# Crystals that contain nitrogen: shear modulus and Debye temperature

The table below lists 13 crystals that contain nitrogen. For each crystal it gives the shear modulus and Debye temperature. All values were calculated with PET-OMat-S in UPET 0.3.1.

```
crystal     structure  shear modulus (GPa)  elastic Debye temperature (K)
Sc2AlInN4        R-3m                108.7                          667.5
TiNb4N5          C2/m                119.6                          600.3
Ta5MoN6         P-6m2                204.8                          574.4
Zr5Hf2CN6          Cm                139.2                          569.6
Ta3Nb2VN6         P-6                153.8                          563.1
HfNb2VN4         P2/m                120.5                          548.5
RuWN           P4/nmm                139.2                          460.0
ZrNb2Mo3N6       P3m1                 65.1                          426.3
Al2InAs2N        Imm2                 37.9                          352.0
Li2AgN         P4/mmm                 22.6                          334.4
ZnCd2WN4           Pc                 42.5                          325.0
HfTa2CrN4        P3m1                 49.1                          311.4
Cu6Br3N         Fm-3m                  5.7                          127.3
```

Let us start with the shear modulus. Ta5MoN6 has the highest shear modulus in the table, at 204.8 GPa. Cu6Br3N has the lowest, at 5.7 GPa. A pattern appears when we sort by Debye temperature. As the Debye temperature becomes higher, the shear modulus mostly becomes higher. Some crystals may break the pattern.

Be careful with this trend. For Sc2AlInN4, the Debye temperature is 667.5 K and the shear modulus is 108.7 GPa. For Ta3Nb2VN6, the Debye temperature is 563.1 K and the shear modulus is 153.8 GPa. Here the higher Debye temperature comes with a shear modulus that is lower. Let us compare averages. The 3 crystals that contain tantalum have a mean shear modulus of 135.9 GPa. The rest have a mean shear modulus of 80.1 GPa.